**Bulk modulus, Young's modulus and Poisson's ratio for a set of crystals of space group Cm**

The calculations used PET-OMAD-S in UPET and cover 15 crystals of space group Cm. For each, the table gives the bulk modulus, Young's modulus and Poisson's ratio.

| crystal | bulk modulus (GPa) | Young's modulus (GPa) | Poisson's ratio |
|---|---|---|---|
| Si4GeSnC6 | 190.48 | 336.65 | 0.21 |
| Mg4IBr7 | 28.01 | 43.93 | 0.24 |
| Si8SnC3 | 124.39 | 193.16 | 0.24 |
| SiGe9 | 66.69 | 101.74 | 0.25 |
| Na2In2Se3S | 41.68 | 61.57 | 0.25 |
| Al3Ga3As2N4 | 133.79 | 194.66 | 0.26 |
| AlGa2InSb2As2 | 52.74 | 71.57 | 0.27 |
| Al4Sb2AsP | 61.32 | 83.15 | 0.27 |
| In4BP5 | 73.53 | 91.12 | 0.29 |
| In5AsP2N2 | 79.96 | 90.54 | 0.31 |
| Cd3Pb9Te6SeS5 | 48.76 | 53.68 | 0.32 |
| Zn2CdHgP2BrCl | 34.68 | 36.28 | 0.33 |
| ZrSi5Ge5C | 86.30 | 85.19 | 0.34 |
| Cd2Cu4Sn2Te7S | 50.04 | 47.20 | 0.34 |
| KNaAg4S3 | 36.80 | 33.49 | 0.35 |

Si4GeSnC6 shows the highest Young's modulus, 336.65 GPa. At the other end, KNaAg4S3 has the lowest Young's modulus, 33.49 GPa. On the whole, the Young's modulus and the bulk modulus rise together, with a higher Young's modulus mostly matching a higher bulk modulus. SiGe9 and ZrSi5Ge5C run against this tendency. SiGe9 has the higher Young's modulus of the two (101.74 GPa against 85.19 GPa), yet its bulk modulus is lower (66.69 GPa against 86.30 GPa). The 3 crystals that contain carbon have a mean Young's modulus of 205.00 GPa, compared with 75.74 GPa for the others.